# Computed density and mean nearest-neighbour distance of crystals of space group I4/mmm

Here 14 crystals of space group I4/mmm appear with their density and mean nearest-neighbour distance, each computed with TM using VASP.

| crystal | density (g/cm³) | mean nearest-neighbour distance (Å) |
|---|---|---|
| Pd2W | 14.66 | 2.7037 |
| TaPd2 | 13.93 | 2.7321 |
| Pd2Mo | 11.42 | 2.7037 |
| CuRh2 | 11.40 | 2.6189 |
| CuAg2 | 10.31 | 2.6835 |
| TaCo2Si2 | 9.51 | 2.3155 |
| VPb2O4 | 9.25 | 2.1196 |
| V2In | 7.62 | 2.6278 |
| CaAg2Ge2 | 6.72 | 2.6530 |
| ZrCo2Si2 | 6.69 | 2.3536 |
| CaCo2Ge2 | 6.43 | 2.4638 |
| Sr3Ga2Se6 | 4.89 | 2.6360 |
| Ca2VO4 | 3.86 | 2.0157 |
| Ti2N2O | 3.25 | 1.8965 |

The table shows a tendency for the mean nearest-neighbour distance to increase with the density. TaCo2Si2 and Sr3Ga2Se6 go against this tendency: TaCo2Si2 has the higher density (9.51 g/cm³ against 4.89 g/cm³), yet its mean nearest-neighbour distance is smaller (2.3155 Å against 2.6360 Å). Ti2N2O shows the lowest density, 3.25 g/cm³, and Pd2W the highest, 14.66 g/cm³.